# Values of degree of spin polarisation near the Fermi level and maximum atomic spin moment in crystals that contain cobalt

The table lists the degree of spin polarisation near the Fermi level and maximum atomic spin moment of 13 crystals that contain cobalt, calculated with PBEsol in FLEUR MaX-R8.1. Synthesisability is outside the scope of these calculations, and some entries are hypothetical.

| crystal | degree of spin polarisation (%) | max. spin moment of an atom (μB) |
|---|---|---|
| Co2NiAg (P4/mmm) | 78.30 | 1.761 |
| CoIr3Ru2 (Amm2) | 2.97 | 0.887 |
| Co3Cu (P-6m2) | 64.95 | 1.612 |
| LaCoCuSi2 (I-4m2) | 23.24 | 0.550 |
| GaCoCu2 (Heusler) | 36.01 | 0.668 |
| FeCo2Pt3 (P4/mmm) | 59.50 | 2.869 |
| Fe5Co2Ni2Pd (P4/mmm) | 72.96 | 2.841 |
| AlCoCuIr (F-43m) | 58.88 | 0.848 |
| CoNiCu (C2) | 72.00 | 1.659 |
| CoNiMo (P3m1) | 10.27 | 0.909 |
| FeCoCu (P3m1) | 36.46 | 2.033 |
| MnCoSb (half-Heusler) | 97.08 | 3.018 |
| Co3Cu2 (P-3m1) | 49.21 | 1.630 |

The highest degree of spin polarisation near the Fermi level belongs to MnCoSb and the lowest degree of spin polarisation near the Fermi level to CoIr3Ru2. Across the table, maximum atomic spin moment and degree of spin polarisation near the Fermi level largely rise together. Compare FeCoCu and Co3Cu: maximum atomic spin moment 2.033 μB and 1.612 μB, degree of spin polarisation near the Fermi level 36.46 % and 64.95 %. Despite the larger maximum atomic spin moment, FeCoCu has the lower degree of spin polarisation near the Fermi level. A further exception: FeCo2Pt3 has the larger maximum atomic spin moment (2.869 μB against 1.761 μB for Co2NiAg), yet its degree of spin polarisation near the Fermi level is lower (59.50 % against 78.30 %).